# Calculated maximum zone-centre phonon frequency without LO shift, longitudinal speed of sound, lattice parameter b and lattice parameter c for crystals of space group Pmm2 that contain gold

Here we compare maximum zone-centre phonon frequency without LO shift, longitudinal speed of sound, lattice parameter b and lattice parameter c for 6 crystals of space group Pmm2 that contain gold. The values come from calculations with SevenNet-0, run in SevenNet.

| crystal | max. phonon at Γ, no LO shift (cm⁻¹) | longitudinal speed of sound (km/s) | b (Å) | c (Å) |
|---|---|---|---|---|
| Fe2Ni2AuPt3 | 198 | 4.0 | 3.8935 | 7.56 |
| Cu2AgAu | 202 | 3.6 | 4.3183 | 4.99 |
| CoCuAuPt | 169 | 3.7 | 3.7075 | 5.60 |
| NiAu2Pd3Sn2 | 162 | 3.4 | 5.7630 | 5.07 |
| AgAuPt2 | 166 | 3.5 | 4.8181 | 4.89 |
| In2CuAg4Au | 147 | 3.2 | 5.8534 | 5.16 |

Of all the crystals here, Fe2Ni2AuPt3 has the highest longitudinal speed of sound. Its value is 4.0 km/s. The lowest longitudinal speed of sound is that of In2CuAg4Au, 3.2 km/s. As a rule, a larger lattice parameter b goes with a lower longitudinal speed of sound. Some crystals may not follow it. Not every crystal fits. Fe2Ni2AuPt3 has a larger lattice parameter b than CoCuAuPt (3.8935 Å against 3.7075 Å), but a higher longitudinal speed of sound (4.0 km/s against 3.7 km/s). Group the crystals by whether they contain platinum. There are 3 that do, with a mean longitudinal speed of sound of 3.7 km/s. The others have a mean of 3.4 km/s.